My calculations with PBEsol in GPAW 26.7.0 gave the minimum direct gap and effective hole mass of the 14 crystals that contain germanium shown in the table. The column with the mean atomic mass only depends on the formula, so it is not a calculated result. Calculations like these do not show whether all of these crystals can actually be made, and some of them exist only on paper.

```json
[
  {"crystal": "Al4GeSb2Se", "structure": "I-42m", "mean atomic mass (u)": 62.9, "minimum direct gap (eV)": 0.7, "hole mass (mₑ)": 0.199},
  {"crystal": "HfGe5N8", "structure": "R-3m", "mean atomic mass (u)": 46.7, "minimum direct gap (eV)": 0.9, "hole mass (mₑ)": 0.385},
  {"crystal": "Ge2Se3S", "structure": "C2", "mean atomic mass (u)": 69.0, "minimum direct gap (eV)": 1.6, "hole mass (mₑ)": 0.417},
  {"crystal": "Si3GeC2", "structure": "Cmc2_1", "mean atomic mass (u)": 30.2, "minimum direct gap (eV)": 1.3, "hole mass (mₑ)": 0.576},
  {"crystal": "ZrTiGe2O6", "structure": "P4mm", "mean atomic mass (u)": 38.0, "minimum direct gap (eV)": 2.6, "hole mass (mₑ)": 0.634},
  {"crystal": "GeAsO3", "structure": "Fm-3m", "mean atomic mass (u)": 39.1, "minimum direct gap (eV)": 0.8, "hole mass (mₑ)": 0.968},
  {"crystal": "Os4Si3Ge", "structure": "R3", "mean atomic mass (u)": 114.7, "minimum direct gap (eV)": 0.5, "hole mass (mₑ)": 1.156},
  {"crystal": "TiGe2SnO8", "structure": "Cmm2", "mean atomic mass (u)": 36.7, "minimum direct gap (eV)": 1.9, "hole mass (mₑ)": 1.506},
  {"crystal": "ZrSi2GeO8", "structure": "Imm2", "mean atomic mass (u)": 29.0, "minimum direct gap (eV)": 2.6, "hole mass (mₑ)": 1.575},
  {"crystal": "Na4GeO3", "structure": "Cc", "mean atomic mass (u)": 26.6, "minimum direct gap (eV)": 2.1, "hole mass (mₑ)": 1.799},
  {"crystal": "Ti3GeO8", "structure": "P2/m", "mean atomic mass (u)": 28.7, "minimum direct gap (eV)": 1.6, "hole mass (mₑ)": 1.973},
  {"crystal": "Zr3GeO8", "structure": "C2/m", "mean atomic mass (u)": 39.5, "minimum direct gap (eV)": 2.2, "hole mass (mₑ)": 2.051},
  {"crystal": "Zn2GeO3", "structure": "P6_3mc", "mean atomic mass (u)": 41.9, "minimum direct gap (eV)": 1.0, "hole mass (mₑ)": 2.600},
  {"crystal": "Si6GeSnO16", "structure": "C2", "mean atomic mass (u)": 25.7, "minimum direct gap (eV)": 3.9, "hole mass (mₑ)": 3.213}
]
```

As far as I can see, the minimum direct gap tends to be smaller where the mean atomic mass is higher, with some exceptions. I noticed at least one case that does not fit. With 69.0 u, the mean atomic mass of Ge2Se3S is higher than the 39.1 u of GeAsO3, but the minimum direct gap of Ge2Se3S is larger, at 1.6 eV against 0.8 eV.